Crystals that contain phosphorus: Young's modulus and effective hole mass

The table lists Young's modulus and effective hole mass for 8 crystals that contain phosphorus. All values were calculated with HSE06 in the unnamed plane-wave code.

\begin{tabular}{lrrr}
\hline
crystal & structure & Young's modulus (GPa) & hole mass (mₑ) \\
\hline
Na3P & ReO3 type & 18.04 & 1.324 \\
Ag3P & ReO3 type & 32.63 & 0.652 \\
Ga2CuPS2 & I-4m2 & 108.32 & 0.404 \\
Al5InP6 & C222 & 121.47 & 0.336 \\
ZnSiP2 & P-4m2 & 142.55 & 0.299 \\
Zn3Si2GeP6 & C2 & 139.09 & 0.279 \\
Al2B4Sb2As3P & Cm & 184.36 & 0.272 \\
ZnGeP2 & P-4m2 & 132.85 & 0.220 \\
\hline
\end{tabular}

The Young's modulus ranges from 18.04 GPa for Na3P to 184.36 GPa for Al2B4Sb2As3P. The data show an inverse tendency. A higher Young's modulus generally comes with a smaller effective hole mass. ZnSiP2 and ZnGeP2 are an example of an exception. Although the Young's modulus of ZnSiP2 is higher, at 142.55 GPa against 132.85 GPa, its effective hole mass is larger, at 0.299 mₑ against 0.220 mₑ.